### Calculated lattice parameter a and density for crystals of space group Pmm2 that contain carbon

The table below lists the lattice parameter a and density of 7 crystals of space group Pmm2 that contain carbon, calculated with r2SCAN in GPAW. The mean atomic mass is determined by the formula and does not depend on the calculations. Not all of these crystals are necessarily obtainable in practice. Some exist only on paper, and calculations like these cannot settle the question.

```
crystal  a (Å)  density (g/cm³)  mean atomic mass (u)
WMoC2    2.825             12.2                 75.95
NbWC2    2.848             11.4                 75.19
NbGeSnC  3.291              6.3                 74.06
VWC2     2.763             10.9                 64.70
CdGeCS   3.361              5.3                 57.28
ZnGeCS   3.342              4.9                 45.52
Si11C    3.717              2.4                 26.75
```

The lattice parameter a and the density broadly move in opposite directions. A crystal with a larger lattice parameter a will usually have a lower density, though not always. WMoC2 and VWC2 go against this tendency. The lattice parameter a is larger for WMoC2 (2.825 Å) than for VWC2 (2.763 Å), whereas the density of WMoC2, 12.2 g/cm³, is higher than that of VWC2, 10.9 g/cm³. The mean lattice parameter a is 2.812 Å among the 3 crystals that contain tungsten and 3.428 Å among the remainder. The largest lattice parameter a here is that of Si11C, 3.717 Å, and the smallest is found for VWC2, 2.763 Å.